Calculated degree of spin polarisation near the Fermi level and net spin moment per atom for crystals of space group P4mm

The table lists 10 crystals of space group P4mm together with their degree of spin polarisation near the Fermi level and net spin moment per atom. All values were calculated with PBEsol in GPAW.

```
crystal      degree of spin polarisation (%)  net moment per atom (μB)
CrNiBi2O6                              75.12                      0.39
Co3Ni3Cu2                              69.59                      0.82
Fe2Ni3Pt3                              55.64                      1.15
Sc2CoNiO6                              46.12                      0.11
Y2CoNiO6                               41.97                      0.04
Fe3Cu5                                 41.45                      0.95
MgFeCuMo                               32.78                      0.58
Al5Co2NiCu2                            13.42                      0.07
Mn3GaCo3Ge                              4.19                      1.17
TiTaCoRu                                3.99                      0.34
```

Mn3GaCo3Ge has the largest net spin moment per atom in the table, 1.17 μB. At the other end, Y2CoNiO6 has the smallest net spin moment per atom, 0.04 μB. The net spin moment per atom does not follow the degree of spin polarisation near the Fermi level in any obvious way. Neither one rises or falls with the other across the table. A useful pair is Y2CoNiO6 and Fe3Cu5. Their degree of spin polarisation near the Fermi level is almost equal (41.97 % and 41.45 %), but the net spin moment per atom is 0.04 μB for Y2CoNiO6 and 0.95 μB for Fe3Cu5.